Calculated maximum zone-centre phonon frequency without LO shift, minimum optical phonon frequency and mean nearest-neighbour distance for crystals of space group Imm2

Below you'll find maximum zone-centre phonon frequency without LO shift, minimum optical phonon frequency and mean nearest-neighbour distance for 11 crystals of space group Imm2. These are calculated values (SevenNet-0, run in SevenNet).

| crystal | max. phonon at Γ, no LO shift (cm⁻¹) | min. optical phonon at Γ (cm⁻¹) | mean nearest-neighbour distance (Å) |
|---|---|---|---|
| KCuSbO3 | 505.0 | −316.68 | 2.08 |
| ZrTi2SnO8 | 731.9 | −94.63 | 1.99 |
| ScSn2BiO6 | 662.9 | −70.07 | 2.10 |
| ScTaNb2Mn2 | 249.2 | −40.97 | 2.63 |
| AlGa3InSb5 | 294.7 | 34.91 | 2.72 |
| AlGa3InAs5 | 320.2 | 46.35 | 2.51 |
| AlGa3InP5 | 392.3 | 57.04 | 2.40 |
| AlGaInP3 | 391.0 | 75.38 | 2.42 |
| TaNb3N4 | 509.3 | 80.44 | 2.18 |
| Nb2CO | 596.5 | 114.01 | 2.24 |
| Ti2Mo2CN | 569.9 | 131.25 | 2.09 |

The minimum optical phonon frequency ranges from −316.68 cm⁻¹ for KCuSbO3 up to 131.25 cm⁻¹ for Ti2Mo2CN. The mean nearest-neighbour distance and the minimum optical phonon frequency don't appear to be related in any obvious way here. ScSn2BiO6 and Ti2Mo2CN are practically tied on mean nearest-neighbour distance (2.10 Å vs. 2.09 Å), while the minimum optical phonon frequency differs clearly (−70.07 cm⁻¹ vs. 131.25 cm⁻¹).

The phonon frequencies are listed as usual, with imaginary ones given as negative numbers. A negative value therefore means the structure isn't stable in this form.